For 17 titanium vacancies in crystals that contain nitrogen, the density of states near the Fermi level, defect formation energy, outward shift of the neighbours and maximum shift of a host atom were computed at the r2SCAN level with VASP. The results are collected in the table.

| crystal | crystal structure | defect | DOS within 0.4 eV of the Fermi level (states/eV per atom) | defect formation energy (eV) | mean outward shift of neighbours (Å) | max. shift of a host atom (Å) |
|---|---|---|---|---|---|---|
| ZrTiN | Pmn2_1 | Ti vacancy, cell of 23 atoms | 0.57 | 3.77 | 0.08 | 0.155 |
| Ti2AlN | P6_3/mmc | Ti vacancy, cell of 31 atoms | 0.41 | 3.65 | 0.08 | 0.079 |
| ZrTi3N4 | Pm-3m | Ti vacancy, cell of 31 atoms | 0.41 | 2.95 | 0.10 | 0.115 |
| HfTi3N4 | Pm-3m | Ti vacancy, cell of 31 atoms | 0.40 | 2.83 | 0.08 | 0.093 |
| HfTi5N6 | P2/m | Ti vacancy (site 3 of 3), cell of 23 atoms | 0.35 | 3.02 | 0.09 | 0.116 |
| ZrTi2N3 | P-3m1 | Ti vacancy, cell of 23 atoms | 0.34 | 3.52 | 0.10 | 0.110 |
| Ti4CN3 | Cmmm | Ti vacancy (next to 1 C and 5 N), cell of 31 atoms | 0.30 | 4.06 | 0.08 | 0.096 |
| ZrHfTiN3 | P2/m | Ti vacancy (site 1 of 2), cell of 23 atoms | 0.30 | 3.09 | 0.11 | 0.108 |
| Ti5CN4 | C2/m | Ti vacancy (next to 6 N), cell of 29 atoms | 0.30 | 3.45 | 0.09 | 0.126 |
| Hf2Ti2CN3 | R3m | Ti vacancy (next to 3 C and 3 N), cell of 31 atoms | 0.28 | 5.35 | 0.09 | 0.118 |
| Zr2Ti2CN3 | R3m | Ti vacancy (next to 6 N), cell of 31 atoms | 0.27 | 3.51 | 0.12 | 0.125 |
| Ti2CN | R-3m | Ti vacancy (next to 6 C), cell of 31 atoms | 0.26 | 7.68 | 0.06 | 0.074 |
| Ti4C3N | Pm-3m | Ti vacancy (next to 6 C), cell of 31 atoms | 0.25 | 8.29 | 0.05 | 0.049 |
| TiMoN2 | Pmm2 | Ti vacancy, cell of 31 atoms | 0.24 | 5.32 | 0.10 | 0.163 |
| ZrTiCN | R3m | Ti vacancy, cell of 27 atoms | 0.20 | 5.78 | 0.14 | 0.152 |
| HfTiCN | R3m | Ti vacancy, cell of 27 atoms | 0.19 | 5.41 | 0.12 | 0.135 |
| Hf2TiCN2 | P3m1 | Ti vacancy, cell of 23 atoms | 0.15 | 4.44 | 0.09 | 0.114 |

The defect formation energy ranges from 2.83 eV for the Ti vacancy in HfTi3N4 to 8.29 eV for the Ti vacancy in Ti4C3N. Crystals with a higher density of states near the Fermi level tend to have a lower defect formation energy. An exception is formed by the Ti vacancy in ZrTiN and the Ti vacancy in ZrHfTiN3: the density of states near the Fermi level of the Ti vacancy in ZrTiN (0.57 states/eV per atom) is higher than that of the Ti vacancy in ZrHfTiN3 (0.30 states/eV per atom), yet its defect formation energy (3.77 eV) is higher than that of the Ti vacancy in ZrHfTiN3 (3.09 eV). When the 9 crystals that contain carbon are taken separately, their mean defect formation energy is 5.33 eV, against 3.52 eV for all others.